Listed are 11 films with (100) faces that contain tellurium with their band gap, surface energy and density of states near the Fermi level, as calculated in GPAW 26.7.0 with PBEsol.

```
crystal	crystal structure	film	band gap (eV)	surface energy (J/m²)	DOS within 0.2 eV of the Fermi level (states/eV per atom)
TiZnTe4(100)	P2/m	11.8 Å	0.0	0.08	0.539
ZnNiAs2Te2(100)	Pmn2_1	8.7 Å	0.0	0.18	0.253
HfWTe8(100)	P422	13.0 Å	0.0	0.22	0.579
ZrWTe8(100)	P422	19.4 Å	0.0	0.23	0.522
ZrMoTe8(100)	P422	12.9 Å	0.0	0.24	0.648
Tl2NiSnTe4(100)	I-42m	4.2 Å	0.0	0.29	0.878
VSbTe4(100)	Pmn2_1	5.4 Å	0.0	0.31	0.521
AuBiTe4(100)	P2/m	5.9 Å	0.0	0.36	0.788
Pd2TeSe3(100)	P2_1	12.6 Å	0.0	0.36	0.477
GaIn4Te5(100)	C2/m	12.4 Å	0.0	0.41	0.381
LaSbTe(100)	P4/nmm	6.5 Å	0.0	1.00	0.773
```

Across these crystals, the density of states near the Fermi level showed no clear dependence on the surface energy. At the top of the range in surface energy stood LaSbTe(100) with 1.00 J/m², and at the bottom TiZnTe4(100) with 0.08 J/m².